The data set covers 18 crystals that contain platinum. For each crystal it gives mean nearest-neighbour distance, formation energy, maximum zone-centre phonon frequency without LO shift and density, calculated with SevenNet-0 using SevenNet.

```
crystal     structure  mean nearest-neighbour distance (Å)  formation energy (eV/atom)  max. phonon at Γ, no LO shift (cm⁻¹)  density (g/cm³)
La2PdPtBi2        R3m                               2.9951                       −1.02                                110.99             9.76
Al7Pt3          Im-3m                               2.5653                       −0.81                                365.79             7.51
PtIrSi2        P2_1/m                               2.4321                       −0.71                                321.88            12.24
PdPt3Si4           Pm                               2.4428                       −0.64                                333.28            10.88
NiPtRu2Si4         Pm                               2.4172                       −0.63                                356.55             8.56
Ni2PtIrSi4         Pm                               2.3534                       −0.62                                369.30             9.41
Ni2PtRuSi4         Pm                               2.3825                       −0.60                                362.78             8.15
CoNi2PtSi4         Pm                               2.3204                       −0.56                                388.68             7.82
PdPt3SiGe3         Pm                               2.5013                       −0.53                                297.72            11.83
Co7PtSi4         Pmm2                               2.3179                       −0.43                                457.93             8.81
AlCuPt           P3m1                               2.5282                       −0.43                                409.68            11.04
Pt2Sb3       P6_3/mmc                               2.7787                       −0.41                                127.80            10.97
Zn3Pt2       P6_3/mmc                               2.5889                       −0.33                                172.87            11.09
MnFeCo2Pt4       Pmm2                               2.5859                       −0.15                                194.43            15.14
BeAgPt2       Heusler                               2.6793                       −0.11                                221.36            14.22
CoPt7           Fm-3m                               2.7848                       −0.02                                139.70            19.36
Pd2Pt3         I4/mmm                               2.7888                        0.00                                158.07            16.90
MnFe2Pt          P3m1                               2.5353                        0.11                                274.29            11.69
```

Where the maximum zone-centre phonon frequency without LO shift is higher, the mean nearest-neighbour distance is usually smaller. Al7Pt3 and PtIrSi2 are one exception to this. The maximum zone-centre phonon frequency without LO shift of Al7Pt3 is higher (365.79 cm⁻¹ against 321.88 cm⁻¹). Its mean nearest-neighbour distance is larger (2.5653 Å against 2.4321 Å). The 8 crystals that contain silicon have a mean maximum zone-centre phonon frequency without LO shift of 361.01 cm⁻¹. The others have a mean of 217.50 cm⁻¹.